Calculations with PBEsol in GPAW supply the formation energy and Young's modulus of the 6 crystals of space group P-3m1 that contain fluorine shown below.

| crystal | formation energy (eV/atom) | Young's modulus (GPa) |
|---|---|---|
| Cs2NaF3 | -2.58 | 23.7 |
| K2GeF6 | -2.77 | 34.1 |
| Al2InF9 | -3.15 | 143.2 |
| Ba2CaF6 | -3.85 | 66.1 |
| BaCa2F6 | -3.86 | 78.9 |
| Lu2YF9 | -4.03 | 115.7 |

Taken as a whole, the table shows a lower Young's modulus for crystals whose formation energy is higher. Compare Al2InF9 and BaCa2F6: the formation energy is higher for Al2InF9 (-3.15 eV/atom against -3.86 eV/atom), whereas the Young's modulus of Al2InF9 is higher (143.2 GPa against 78.9 GPa). This does not follow the tendency. Of the crystals in the table, Al2InF9 has the highest Young's modulus, at 143.2 GPa, and Cs2NaF3 the lowest, at 23.7 GPa.